This table collects calculated density of states near the Fermi level and net spin moment per atom for 9 crystals that contain oxygen. The calculations were carried out in VASP with revTPSS. All structures had first been relaxed with PBEsol, and these relaxed structures were then used for the calculations.

\begin{tabular}{lrrr}
\hline
crystal & structure & DOS within 0.2 eV of the Fermi level (states/eV per atom) & net moment per atom (μB) \\
\hline
LaFeO3 & cubic perovskite & 0.48 & 0.5 \\
Li2CrO2 & P-3m1 & 0.27 & 0.4 \\
Sr2CoWO6 & Fm-3m & 0.42 & 0.3 \\
HfVO4 & I-4m2 & 0.54 & 0.2 \\
SrFeCO2 & P4/mmm & 0.32 & 0.3 \\
RuPbO3 & cubic perovskite & 0.41 & 0.4 \\
Sr2ZrRuO6 & C2/m & 0.52 & 0.0 \\
BaCaVO4 & I4mm & 0.36 & 0.1 \\
BaZrFe2O6 & P4/mmm & 0.49 & 0.5 \\
\hline
\end{tabular}

For the 3 crystals that contain iron, the average net spin moment per atom comes to 0.4 μB, against 0.2 μB for the remaining crystals. The density of states near the Fermi level and the net spin moment per atom do not appear to be related in any obvious way here.